## Formation energy and band gap across crystals of space group I-42m

Below are calculated formation energy and band gap for 18 crystals of space group I-42m. Method: r2SCAN, program: GPAW. The mean atomic mass is simply taken from each formula and isn't part of the calculated results.

```json
[
  {"crystal": "BeCdPb2As4", "formation energy (eV/atom)": -0.0984, "mean atomic mass (u)": 104.44, "band gap (eV)": 0.0},
  {"crystal": "Al3Co4SiGe4", "formation energy (eV/atom)": -0.1703, "mean atomic mass (u)": 52.94, "band gap (eV)": 0.0},
  {"crystal": "AlCo4Si3Ge4", "formation energy (eV/atom)": -0.1905, "mean atomic mass (u)": 53.12, "band gap (eV)": 0.0},
  {"crystal": "Ga3InSb4", "formation energy (eV/atom)": -0.2373, "mean atomic mass (u)": 101.38, "band gap (eV)": 0.2},
  {"crystal": "Ga2CdPbAs4", "formation energy (eV/atom)": -0.2412, "mean atomic mass (u)": 94.84, "band gap (eV)": 0.0},
  {"crystal": "ZnAu2SnS4", "formation energy (eV/atom)": -0.3205, "mean atomic mass (u)": 88.28, "band gap (eV)": 0.0},
  {"crystal": "Cu2ZnSnS4", "formation energy (eV/atom)": -0.5938, "mean atomic mass (u)": 54.93, "band gap (eV)": 0.4},
  {"crystal": "VAu3O4", "formation energy (eV/atom)": -0.6572, "mean atomic mass (u)": 88.23, "band gap (eV)": 0.0},
  {"crystal": "LiAlCd2Te4", "formation energy (eV/atom)": -0.7101, "mean atomic mass (u)": 96.14, "band gap (eV)": 2.1},
  {"crystal": "ZrZnCu2Se4", "formation energy (eV/atom)": -0.7723, "mean atomic mass (u)": 74.95, "band gap (eV)": 1.0},
  {"crystal": "K3AsS4", "formation energy (eV/atom)": -0.9392, "mean atomic mass (u)": 40.06, "band gap (eV)": 2.6},
  {"crystal": "SrNb2PbO6", "formation energy (eV/atom)": -2.6438, "mean atomic mass (u)": 57.66, "band gap (eV)": 0.0},
  {"crystal": "KScNb2O6", "formation energy (eV/atom)": -2.7827, "mean atomic mass (u)": 36.59, "band gap (eV)": 0.0},
  {"crystal": "KYNb2O6", "formation energy (eV/atom)": -2.8952, "mean atomic mass (u)": 40.98, "band gap (eV)": 0.0},
  {"crystal": "KLaNb2O6", "formation energy (eV/atom)": -2.9912, "mean atomic mass (u)": 45.98, "band gap (eV)": 0.0},
  {"crystal": "SrTiAl2O6", "formation energy (eV/atom)": -3.0444, "mean atomic mass (u)": 28.54, "band gap (eV)": 1.7},
  {"crystal": "CaZr2PbO6", "formation energy (eV/atom)": -3.1202, "mean atomic mass (u)": 52.57, "band gap (eV)": 3.8},
  {"crystal": "KLaZr2O6", "formation energy (eV/atom)": -3.4835, "mean atomic mass (u)": 45.64, "band gap (eV)": 4.2}
]
```

As a rule, though with exceptions, the mean atomic mass is higher where the formation energy is higher. This does not hold for Al3Co4SiGe4 and LiAlCd2Te4, though: the formation energy of Al3Co4SiGe4 is higher (-0.1703 eV/atom compared with -0.7101 eV/atom), yet its mean atomic mass is lower than that of LiAlCd2Te4 (52.94 u compared with 96.14 u).